Calculations with rSCAN in VASP 6.6.1 were carried out for 14 crystals that contain oxygen, and the resulting band gaps are collected in the table. Prior to these calculations, the geometries were relaxed using another method, PBE. Unlike the other columns, the mean atomic mass is taken from the formula rather than from the calculations. It cannot be concluded from such calculations that every one of these crystals can be synthesised. Some are known only as hypothetical structures.

```
crystal           structure  mean atomic mass (u)  band gap (eV)
Al2CO                   R3m                    20          0.000
TiO2                 P4_2nm                    27          2.175
LaScAl2O6              Imm2                    33          4.197
YScO3                  P2/m                    36          3.959
SrTiO3               I4/mcm                    37          2.254
BaZrAl2O6            P4/mmm                    38          2.011
SrRuO3                 Imma                    47          0.000
SrRuO3               I4/mcm                    47          0.000
Hf2TiVO8               P2/m                    49          0.625
HfSnO4               I4_1/a                    60          3.485
Ta6O13                 C2/m                    68          0.000
NbPbO3     cubic perovskite                    70          0.000
HfO2                   Pbca                    70          4.445
CoPtO2                 R-3m                    72          0.000
```

Within this table, mean atomic mass cannot be predicted from band gap in any evident way.